Using PET-MAD-S 1.6 in UPET, I worked out the volume per atom, minimum optical phonon frequency, elastic constant C12 and elastic constant C33 for 16 crystals of three elements, and these calculated values make up the table below.

\begin{tabular}{lrrrrr}
\hline
crystal & structure & volume per atom (Å³) & min. optical phonon at Γ (cm⁻¹) & C12 (GPa) & C33 (GPa) \\
\hline
CaMgH4 & P4/mmm & 10.7 & 163.88 & 28.12 & 129.0 \\
NaInCl4 & R-3m & 24.0 & -86.59 & 48.18 & 37.8 \\
YTaC2 & R-3m & 13.3 & 100.15 & 87.47 & 375.7 \\
Zn6InBi & R-3m & 19.2 & -41.77 & 52.84 & 54.2 \\
In7CCl12 & R-3 & 26.1 & -221.99 & 16.84 & 45.9 \\
HfMo3N4 & P-6m2 & 10.3 & 96.22 & 190.65 & 510.2 \\
ZnPtSn2 & P-3m1 & 21.2 & 61.84 & 62.94 & 167.8 \\
InAu3Sn4 & P-3m1 & 24.6 & 14.51 & 56.03 & 50.9 \\
GaHgTe2 & I4/mcm & 28.6 & -27.56 & 42.41 & 67.9 \\
Al3InC3 & P-6m2 & 13.7 & 94.02 & 110.76 & 273.2 \\
Al4CuRh & I422 & 15.1 & 140.13 & 133.36 & 143.3 \\
Be2PbP2 & P-3m1 & 17.1 & 41.44 & 37.48 & 134.6 \\
Nb6PtRh & P4/mmm & 17.3 & 31.19 & 263.60 & 201.9 \\
Pt4GePb & P-6m2 & 16.9 & -70.14 & 242.15 & 236.8 \\
Al2SbP & P-4m2 & 24.7 & 102.80 & 25.62 & 97.2 \\
Cu3SeS2 & P3m1 & 18.1 & 33.73 & 74.18 & 133.0 \\
\hline
\end{tabular}

Of the crystals in the table, Nb6PtRh has the highest elastic constant C12 (263.60 GPa) and In7CCl12 has the lowest elastic constant C12 (16.84 GPa). On the whole, crystals with a higher elastic constant C33 also have a higher elastic constant C12, although the pattern is not perfect.

CaMgH4 and InAu3Sn4 are a case where the tendency fails, since CaMgH4 has the higher elastic constant C33 (129.0 GPa compared with 50.9 GPa) but an elastic constant C12 that is lower (28.12 GPa compared with 56.03 GPa). A further exception is found with Al2SbP and NaInCl4. Here Al2SbP has the higher elastic constant C33 (97.2 GPa against 37.8 GPa), yet its elastic constant C12 is lower than that of NaInCl4 (25.62 GPa against 48.18 GPa). If the table is split into the 3 crystals that contain platinum and the remainder, the mean elastic constant C12 is 189.56 GPa for the first group and 69.53 GPa for the second. In the table above, a negative phonon frequency is used to denote an imaginary frequency, which indicates that the structure is not stable in this form.